**Computed mean nearest-neighbour distance and minimum optical phonon frequency for crystals that contain oxygen**

This table covers 12 crystals that contain oxygen. Its columns give the mean nearest-neighbour distance and minimum optical phonon frequency, computed with SevenNet-0 using SevenNet 0.13.0.

```
crystal,structure,mean nearest-neighbour distance (Å),min. optical phonon at Γ (cm⁻¹)
V3AlO6,R3,1.954,146.5
ZrO2,I4_1/amd,2.099,130.8
TaVIr2O8,Cmm2,1.983,88.8
ZrSiO4,F-43m,1.691,51.1
LuGaO3,C2/m,1.926,43.1
CdW2SnO8,P2,1.963,41.4
SnPbO3,Amm2,2.131,-53.9
KGaO2,P6_3/mmc,2.164,-125.4
Mg5HgO6,P-6m2,2.084,-136.7
Ca3ZrHf2O9,P4/mmm,2.225,-157.9
ZrNbSn2O6,P4/mmm,2.228,-168.7
Ca2TiPbO6,P4/mmm,2.134,-227.4
```

In the table, ZrNbSn2O6 has the largest mean nearest-neighbour distance. That value is 2.228 Å. At the other end sits ZrSiO4, with 1.691 Å. The mean nearest-neighbour distance and the minimum optical phonon frequency tend to go opposite ways. A larger mean nearest-neighbour distance usually comes with a lower minimum optical phonon frequency. There can be exceptions. Not every pair follows this. For ZrO2, the mean nearest-neighbour distance is 2.099 Å, above the 1.926 Å of LuGaO3. But the minimum optical phonon frequency of ZrO2 is 130.8 cm⁻¹, which is higher than the 43.1 cm⁻¹ of LuGaO3. The mean nearest-neighbour distance of ZrO2 is 2.099 Å. That of Mg5HgO6 is 2.084 Å, nearly the same. But their minimum optical phonon frequency values, 130.8 cm⁻¹ and −136.7 cm⁻¹, are clearly apart.

If you see a negative phonon frequency below, read it as imaginary. Imaginary frequencies mean the structure is not stable. It would not stay in this form.